## Estimated Vickers hardness, lattice parameter c and Debye temperature across crystals with the wurtzite structure

The table below lists the estimated Vickers hardness, lattice parameter c and Debye temperature of 6 crystals with the wurtzite structure, all calculated with r2SCAN+D3(BJ) in GPAW 26.7.0.

```
crystal  estimated Vickers hardness (GPa)   c (Å)  elastic Debye temperature (K)
BP                                     27  5.2776                           1107
AlP                                     8  6.3310                            558
GaP                                     8  6.3402                            446
AlAs                                    7  6.5661                            400
GaAs                                    7  6.5699                            348
InP                                     5  6.8067                            303
```

Ordering the rows by rising Debye temperature puts them in order of falling lattice parameter c, without exception. The Debye temperature drops steadily down the group in BP 1107 K, AlP 558 K, GaP 446 K, InP 303 K, the rest of the formula staying the same. Debye temperature runs from 303 K for InP up to 1107 K for BP.